### Crystals that contain silver: densities of states near the Fermi level

The entries in the table are the densities of states near the Fermi level of 9 crystals that contain silver, computed with LDA in GPAW. The geometries entering these calculations come from an earlier relaxation with r2SCAN. The mean atomic mass in the table is not a result of the calculations but follows directly from the chemical formula.

```json
[
  {"crystal": "Al3Cu2Ag (P2/m)", "DOS within 0.2 eV of the Fermi level (states/eV per atom)": 0.317, "mean atomic mass (u)": 52.65},
  {"crystal": "Al3Cu2Ag (Fmm2)", "DOS within 0.2 eV of the Fermi level (states/eV per atom)": 0.305, "mean atomic mass (u)": 52.65},
  {"crystal": "ScAgSi (P-62m)", "DOS within 0.2 eV of the Fermi level (states/eV per atom)": 0.211, "mean atomic mass (u)": 60.30},
  {"crystal": "LiInAg2 (Heusler)", "DOS within 0.2 eV of the Fermi level (states/eV per atom)": 0.281, "mean atomic mass (u)": 84.38},
  {"crystal": "SrAg2BiP (I4mm)", "DOS within 0.2 eV of the Fermi level (states/eV per atom)": 0.449, "mean atomic mass (u)": 108.66},
  {"crystal": "In3Ag2 (P-3m1)", "DOS within 0.2 eV of the Fermi level (states/eV per atom)": 0.400, "mean atomic mass (u)": 112.04},
  {"crystal": "InAg7AuSn (Pm)", "DOS within 0.2 eV of the Fermi level (states/eV per atom)": 0.314, "mean atomic mass (u)": 118.56},
  {"crystal": "Ag4Bi (Ccce)", "DOS within 0.2 eV of the Fermi level (states/eV per atom)": 0.319, "mean atomic mass (u)": 128.09},
  {"crystal": "AgAu2Sn (Pmm2)", "DOS within 0.2 eV of the Fermi level (states/eV per atom)": 0.296, "mean atomic mass (u)": 155.13}
]
```

If the crystals are sorted by mean atomic mass, their density of states near the Fermi level shows no clear pattern. The highest density of states near the Fermi level in the table belongs to SrAg2BiP (0.449 states/eV per atom), the lowest to ScAgSi (0.211 states/eV per atom).